For 11 crystals that contain gallium, the table gives the Poisson's ratio and maximum zone-centre phonon frequency without LO shift. These values come from calculations with MACE-MPA-0, carried out in MACE 0.3.16.

```
crystal	structure	Poisson's ratio	max. phonon at Γ, no LO shift (cm⁻¹)
ScAl2GaN4	P-42m	0.2911	692
GaCu2BiO4	P-3m1	0.4018	628
AlGa2AsN2	P3m1	0.3029	595
NbGaC2	R3m	0.3442	494
AlGaAg2S4	I-4	0.3549	407
Ga8As4P3N	R3m	0.2863	370
Li2Ga2TeS3	C2	0.2768	340
GaInS3	R32	0.3781	322
GaIn5As5P	P3m1	0.3188	311
GaAs	wurtzite	0.2923	245
Ga3In2As5	C2	0.3043	240
```

Of all the crystals listed, GaCu2BiO4 has the highest Poisson's ratio (0.4018) and Li2Ga2TeS3 the lowest (0.2768). If we set the maximum zone-centre phonon frequency without LO shift against the Poisson's ratio, no clear pattern emerges for these crystals. Averaged over the 3 crystals that contain nitrogen, the Poisson's ratio comes to 0.2934. For the remaining crystals the mean is 0.3339.